The gap between filled and empty levels, outward shift of the neighbours and maximum shift of a host atom of 7 point defects in crystals that contain aluminium are given below. Each value is a calculated result. The calculations used PBEsol in VASP 6.6.1.

| crystal | crystal structure | defect | gap between filled and empty levels (eV) | mean outward shift of neighbours (Å) | max. shift of a host atom (Å) |
|---|---|---|---|---|---|
| Al2GaN3 | P3m1 | Al-on-Ga antisite (site 1 of 2), cell of 48 atoms | 3.21 | −0.04 | 0.055 |
| AlGaIn2P4 | I-4 | In-on-Al antisite, cell of 32 atoms | 1.34 | 0.13 | 0.136 |
| AlIn3Sb2P2 | R3m | In-on-P antisite (next to 3 Al and 1 In), cell of 32 atoms | 0.00 | 0.10 | 0.207 |
| GaAl3N4 | P-43m | Al vacancy, cell of 31 atoms | 0.49 | 0.21 | 0.211 |
| ScAl2GaO6 | Cm | Al vacancy (site 1 of 2), cell of 29 atoms | 0.21 | 0.22 | 0.589 |
| AlGaIn2As4 | R3m | Al vacancy, cell of 31 atoms | 0.00 | −0.26 | 0.701 |
| Al3Sb2As | Imm2 | Sb vacancy, cell of 29 atoms | 0.00 | −0.35 | 0.703 |

The maximum shift of a host atom mostly falls as the gap between filled and empty levels grows. A few crystals may break this pattern. An exception: the Al vacancy in ScAl2GaO6 has a gap between filled and empty levels of 0.21 eV, above the 0.00 eV of the In-on-P antisite in AlIn3Sb2P2. Its maximum shift of a host atom, 0.589 Å, is larger than the 0.207 Å of the In-on-P antisite in AlIn3Sb2P2.